# Summary of minimum direct gaps for crystals that contain sulfur

The following table summarises minimum direct gaps for 9 crystals that contain sulfur. The values were computed in Elk 10.4.9 at the LDA level. The geometries were taken from an earlier relaxation with r2SCAN+D3(BJ). The mean atomic mass is not a result of the calculations but follows from the formula.

```
crystal        structure  minimum direct gap (eV)  mean atomic mass (u)
Cd3Bi2S2Cl8         C2/m                     2.67                    74
W2Se3S              P3m1                     1.22                   106
HfSnS4             P-3m1                     1.53                    71
BeS          zinc blende                     5.48                    21
Mo2Se3S             P3m1                     1.13                    77
BeS            NiAs type                     3.36                    21
WMoS4              P-6m2                     1.50                    68
SnS2                Ibam                     1.80                    61
WMoTe2S2              Cm                     1.10                   100
```

On the whole, the minimum direct gap is smaller where the mean atomic mass is higher, although the tendency is not strict. One departure from this is found for Cd3Bi2S2Cl8 compared with WMoS4. The mean atomic mass is higher for Cd3Bi2S2Cl8 (74 u against 68 u), but the minimum direct gap is larger (2.67 eV against 1.50 eV). Of the crystals listed, BeS (zinc blende) has the largest minimum direct gap, at 5.48 eV, and WMoTe2S2 the smallest, at 1.10 eV. Averaged over the 3 crystals that contain molybdenum, the minimum direct gap is 1.24 eV. For the remaining crystals the average is 2.68 eV.